For 8 crystals of space group Pmmn that contain carbon, the formation energy and lattice parameter a were calculated with PBE using VASP 6.6.1, and the results are given in the following table. The mean atomic mass did not come from the calculations. It was obtained directly from the formula of each crystal.

```
crystal    formation energy (eV/atom)  a (Å)  mean atomic mass (u)
ZrHfNbCN2                       -1.31  3.225                 67.11
Tb2MnCrC4                       -0.19  3.428                 59.10
HfTiC2                          -0.90  3.182                 62.59
TaNbC2                          -0.63  3.169                 74.47
Nb2SiC                          -0.37  3.127                 56.48
Zr2SiC                          -0.69  3.311                 55.64
Nb3CN2                          -0.89  3.139                 53.12
ScCrBC                          -0.39  3.277                 29.94
```

Knowing the lattice parameter a of a crystal in this table gave little indication of its formation energy. Although their lattice parameter a was almost identical, 3.127 Å for Nb2SiC and 3.139 Å for Nb3CN2, the two differed clearly in formation energy, with -0.37 eV/atom against -0.89 eV/atom.